A table of band gap and mean nearest-neighbour distance for single layers that contain selenium

Using GPAW 26.7.0 with MS2, the band gap and mean nearest-neighbour distance were calculated for 9 single layers that contain selenium, and the table below gives the values.

| crystal | band gap (eV) | mean nearest-neighbour distance (Å) |
|---|---|---|
| ScBiTeSe2 | 0.9 | 2.84 |
| ScSbTeSe2 | 0.7 | 2.80 |
| ScAsTeSe2 | 0.3 | 2.73 |
| TaSe2 | 0.0 | 2.59 |
| Ta2SiSe2 | 0.0 | 2.55 |
| TiSn2Se3S3 | 0.4 | 2.53 |
| VSe2 | 0.5 | 2.49 |
| MoSeS | 1.6 | 2.45 |
| ReSeS | 0.0 | 2.43 |

As far as this table shows, the mean nearest-neighbour distance cannot be told from the band gap.